The table holds calculated outward shift of the neighbours and maximum shift of a host atom for 7 point defects in crystals that contain hydrogen. The method was PET-OMAD-S, and the program was UPET 0.3.1.

```
crystal,crystal structure,defect,mean outward shift of neighbours (Å),max. shift of a host atom (Å)
AlHO2,–,"O vacancy (3-fold site), sheet, cell of 31 atoms",-1.04,1.048
Ni2HN,P-4m2,"N vacancy, cell of 31 atoms",-0.17,0.194
ZrH,P4_2/mmc,"Zr vacancy, cell of 31 atoms",-0.10,0.186
HfH2,I4/mmm,"Hf vacancy, cell of 47 atoms",-0.03,0.047
TiH2,I4/mmm,"Ti vacancy, +1.6% biaxial strain in the (001) plane, cell of 23 atoms",-0.02,0.028
LuH2,fluorite,"H vacancy, cell of 23 atoms",0.00,0.014
Na2H,CdI2 type,"H vacancy, cell of 26 atoms",0.08,0.079
```

Of all the crystals, the O vacancy in AlHO2 has the largest maximum shift of a host atom. It is 1.048 Å. At the other end stands the H vacancy in LuH2, with 0.014 Å. Crystals with a larger outward shift of the neighbours mostly have a smaller maximum shift of a host atom. The trend fails for the H vacancy in Na2H and the Ti vacancy in TiH2. Their outward shift of the neighbours values are 0.08 Å and -0.02 Å. Their maximum shift of a host atom values are 0.079 Å and 0.028 Å. The maximum shift of a host atom of the H vacancy in Na2H is larger, although its outward shift of the neighbours is larger.